Calculated mean nearest-neighbour distance, bulk modulus and minimum optical phonon frequency of crystals of space group Amm2 that contain nitrogen

Below are the mean nearest-neighbour distance, bulk modulus and minimum optical phonon frequency of 12 crystals of space group Amm2 that contain nitrogen, obtained from PBEsol calculations in VASP.

| crystal | mean nearest-neighbour distance (Å) | bulk modulus (GPa) | min. optical phonon at Γ (cm⁻¹) |
|---|---|---|---|
| ZrHf3CN | 2.234 | 193.8 | 49.80 |
| Nb2VCN2 | 2.163 | 317.9 | 226.15 |
| ZrPN3 | 1.734 | 170.0 | 64.02 |
| ZrTi3N2 | 2.095 | 207.3 | 72.36 |
| Nb3CN2 | 2.083 | 291.4 | 176.93 |
| HfPN3 | 1.729 | 179.1 | 73.25 |
| Zr2HfTiN2 | 2.165 | 197.3 | 47.49 |
| TiNb2CN2 | 2.195 | 293.2 | 199.32 |
| Al4P3N | 2.144 | 97.6 | 90.91 |
| TaNb2CN2 | 2.219 | 327.8 | 185.61 |
| V3CN2 | 1.926 | 296.8 | 195.28 |
| Nb2WCN2 | 2.192 | 357.1 | 223.50 |

Ordered by bulk modulus, the crystals fall roughly into the same order of minimum optical phonon frequency. The trend does not hold for Zr2HfTiN2 relative to Al4P3N. The bulk modulus is higher for Zr2HfTiN2 (197.3 GPa) than for Al4P3N (97.6 GPa), while the minimum optical phonon frequency is lower for Zr2HfTiN2 (47.49 cm⁻¹) than for Al4P3N (90.91 cm⁻¹). Of the crystals listed, 3 contain phosphorus. Their bulk modulus averages 148.9 GPa, that of the others 275.8 GPa. Nb2WCN2 has the highest bulk modulus in the table, at 357.1 GPa, and Al4P3N the lowest, at 97.6 GPa.